Crystals that contain nitrogen compared by band gap and volume per atom

Below are the band gap and volume per atom of 13 crystals that contain nitrogen. The values are results of PBEsol+D3 calculations carried out with SIESTA 5.4.2.

```
crystal       structure  band gap (eV)  volume per atom (Å³)
Si3N4            P6_3/m           4.02                  10.5
Si3N4             I-43d           3.87                   9.6
GaBN2             P-4m2           3.04                   8.4
Si4GeSnN8            Pm           2.68                  11.7
Si2SnN4          P2_1/m           2.20                  12.4
Ga3In2N5          I-4m2           0.59                  12.9
Al2PN                Cm           0.27                  14.7
GaInN2              R3m           0.25                  13.4
Ga3P2N            I-4m2           0.25                  16.9
In2PN                Cm           0.00                  20.1
InN         zinc blende           0.00                  15.7
Ga6SbAs3N2         P3m1           0.00                  19.6
Ga2PN                Cm           0.00                  15.4
```

A larger band gap usually goes together with a smaller volume per atom in this table. The trend is broken by Si3N4 (P6_3/m) and GaBN2. With 4.02 eV, Si3N4 (P6_3/m) has a larger band gap than GaBN2 with 3.04 eV, but the volume per atom of Si3N4 (P6_3/m) (10.5 Å³) is larger than that of GaBN2 (8.4 Å³).

Ga3P2N and Ga2PN form another exception. Although Ga3P2N has a larger band gap than Ga2PN (0.25 eV and 0.00 eV), the volume per atom of Ga3P2N (16.9 Å³) is larger than that of Ga2PN (15.4 Å³). The mean volume per atom is 11.1 Å³ for the 4 crystals that contain silicon and 15.2 Å³ for all other crystals in the table. In the series Al2PN 14.7 Å³, Ga2PN 15.4 Å³, In2PN 20.1 Å³, one element is replaced by the next one down its group, and the volume per atom increases at every step. In2PN has the largest volume per atom (20.1 Å³) and GaBN2 the smallest (8.4 Å³).